# Selenium vacancies: defect formation energy, density of states near the Fermi level and maximum shift of a host atom

The table gives calculated values of the defect formation energy, density of states near the Fermi level and maximum shift of a host atom for 8 selenium vacancies. The calculations were done in the unnamed plane-wave code with PBEsol.

```
crystal     crystal structure                                                defect  defect formation energy (eV)  DOS within 0.4 eV of the Fermi level (states/eV per atom)  max. shift of a host atom (Å)
ZrVSe4                     Pc            Se vacancy (site 4 of 4), cell of 23 atoms                           1.2                                                        0.4                            0.3
Cd3Te2Se                   C2                          Se vacancy, cell of 23 atoms                           2.1                                                        0.0                            1.2
In4AgSbSe8                R3m  Se vacancy (next to 1 Ag and 3 In), cell of 27 atoms                           2.2                                                        0.2                            0.9
NbW2Se3S3                   –     Se vacancy (next to 3 W), sheet, cell of 26 atoms                           2.7                                                        0.4                            0.1
TaMo3Se8                    –     Se vacancy (site 2 of 4), sheet, cell of 35 atoms                           2.9                                                        0.5                            0.1
TaNb3Se8                 P2/m            Se vacancy (site 3 of 4), cell of 23 atoms                           3.3                                                        0.7                            0.3
Nb4VSe8              P6_3/mmc            Se vacancy (3-fold site), cell of 25 atoms                           3.4                                                        0.5                            0.1
TiSe                     Pnma                          Se vacancy, cell of 31 atoms                           4.1                                                        0.7                            0.1
```

Among these crystals, the defect formation energy is highest for the Se vacancy in TiSe (4.1 eV) and lowest for the Se vacancy in ZrVSe4 (1.2 eV). When the crystals are compared, those with a higher defect formation energy usually also show a higher density of states near the Fermi level, though there may be exceptions. An exception is the Se vacancy in In4AgSbSe8: its defect formation energy is higher than that of the Se vacancy in ZrVSe4 (2.2 eV against 1.2 eV), yet its density of states near the Fermi level is lower (0.2 states/eV per atom against 0.4 states/eV per atom). The energies of the defects are for the neutral case, where atoms are exchanged with the pure elements.